The values in the table were obtained from r2SCAN+D3(BJ) calculations in VASP and cover the ionisation energy and band gap of 19 sheets that contain sulfur.

| crystal | form | ionisation energy (eV) | band gap (eV) |
|---|---|---|---|
| ZrS3 | single layer | 6.3 | 1.49 |
| Au2SO4 | 4 layers | 5.8 | 1.44 |
| Hf2TiSe3S3 | 2 layers | 6.0 | 0.49 |
| HfSnS4 | single layer | 6.9 | 0.71 |
| PdPt3S8 | single layer | 6.6 | 1.44 |
| Ga2NiS4 | 2 layers | 4.8 | 1.12 |
| ZrSnS4 | 2 layers | 6.9 | 0.58 |
| ZrSn3S8 | single layer | 7.0 | 1.13 |
| W2SeS3 | single layer | 5.7 | 1.89 |
| ZrHf2TiS8 | single layer | 6.6 | 0.99 |
| GaS | parallel, S over Ga | 6.2 | 2.42 |
| HfS2 | 3 layers | 6.7 | 1.56 |
| In2S3 | 3 layers | 7.0 | 1.16 |
| SnS2 | 5 layers | 7.0 | 1.85 |
| Hf3Te2Se3S | single layer | 5.1 | 0.34 |
| WS3 | 2 layers | 6.0 | 1.22 |
| Hf3SnSe2S6 | single layer | 6.6 | 0.35 |
| Cu2WS4 | 4 layers | 5.9 | 1.70 |
| MnS2 | 2 layers | 5.9 | 0.57 |

No clear connection between the band gap and the ionisation energy was found in this set. We compared the 6 crystals that contain hafnium with the rest: their mean band gap was 0.74 eV, compared with 1.39 eV for the others.